## Computed density of states near the Fermi level and mean nearest-neighbour distance of crystals of space group R3m

All values in the table below are results of calculations with PBE in VASP. They give the density of states near the Fermi level and mean nearest-neighbour distance of 7 crystals of space group R3m.

```
crystal,DOS within 0.2 eV of the Fermi level (states/eV per atom),mean nearest-neighbour distance (Å)
SiSn3C,0.230,2.343
Pd5SiPb,0.510,2.556
Ge3Sn,0.080,2.555
Zn3Cu2O5,0.581,1.976
CdSnP2,0.142,2.531
SrAu4TeC,0.645,2.553
Zr3HfCN3,0.303,2.284
```

The largest mean nearest-neighbour distance in the table belongs to Pd5SiPb, with 2.556 Å, and the smallest to Zn3Cu2O5, with 1.976 Å. No systematic dependence of the density of states near the Fermi level on the mean nearest-neighbour distance can be discerned among the crystals listed.